Birefringence and minimum optical phonon frequency for a set of crystals of space group R-3

For 12 crystals of space group R-3, the table gives the birefringence and minimum optical phonon frequency as obtained from PBEsol calculations carried out with VASP 6.6.1. Unlike the other columns, the mean atomic mass needs no calculation. It is fixed by the formula alone.

```
crystal    birefringence, extraordinary less ordinary index  mean atomic mass (u)  min. optical phonon at Γ (cm⁻¹)
La2TiPbO6                                             -0.09                 62.89                               76
LiSbO3                                                -0.20                 35.34                              141
MgHfO3                                                -0.15                 50.16                              129
Li8TiO6                                                0.03                 13.29                              209
Li8HfO6                                                0.03                 22.00                              198
KNbO3                                                 -0.35                 36.00                              115
LiNbO3                                                -0.42                 29.57                              169
LaMg2SbO6                                              0.00                 40.53                               96
Sr2TaBiO6                                             -0.04                 66.12                               47
NaNbO3                                                -0.42                 32.78                              159
LaZn2SbO6                                             -0.04                 48.74                               97
Na2MgC2O6                                             -0.16                 17.30                               99
```

The minimum optical phonon frequency ranges from 47 cm⁻¹ for Sr2TaBiO6 to 209 cm⁻¹ for Li8TiO6. If the crystals are compared in pairs, the one with the higher minimum optical phonon frequency mostly has the lower mean atomic mass. An exception is found in LiSbO3 and Na2MgC2O6, where the crystal with the higher minimum optical phonon frequency, LiSbO3 (141 cm⁻¹ against 99 cm⁻¹), has the higher mean atomic mass, 35.34 u against 17.30 u. Averaged over the 4 crystals that contain lithium, the minimum optical phonon frequency is 179 cm⁻¹. For the remaining crystals the mean is 102 cm⁻¹. The series LiNbO3 169 cm⁻¹, NaNbO3 159 cm⁻¹, KNbO3 115 cm⁻¹ replaces a single element by the next one down its group, and each step lowers the minimum optical phonon frequency.